Density, density of states near the Fermi level and mean nearest-neighbour distance computed for crystals of space group Cmmm

This entry recorded the density, density of states near the Fermi level and mean nearest-neighbour distance of 11 crystals of space group Cmmm. All values were calculated at the PBEsol level with Quantum ESPRESSO 7.5.

| crystal | density (g/cm³) | DOS within 0.2 eV of the Fermi level (states/eV per atom) | mean nearest-neighbour distance (Å) |
|---|---|---|---|
| HfSnS4 | 5.23 | 0.1 | 2.50 |
| Al3Pd5 | 8.99 | 0.3 | 2.58 |
| WSO | 9.10 | 0.4 | 2.12 |
| Hf2TiVN4 | 10.28 | 0.4 | 2.17 |
| ZrSi | 5.67 | 0.5 | 2.74 |
| Ga3Ni5 | 9.14 | 0.5 | 2.44 |
| Al3Ni5 | 6.87 | 0.5 | 2.43 |
| CaZrPd2Pb | 8.88 | 0.5 | 2.80 |
| NbVO4 | 5.37 | 0.6 | 1.97 |
| VRuO4 | 6.05 | 0.6 | 1.90 |
| PtIr7 | 22.59 | 1.0 | 2.70 |

Sorting the crystals by density of states near the Fermi level left their values of mean nearest-neighbour distance without any clear pattern. No crystal in the table exceeded CaZrPd2Pb in mean nearest-neighbour distance, which came to 2.80 Å, and none fell below VRuO4, at 1.90 Å.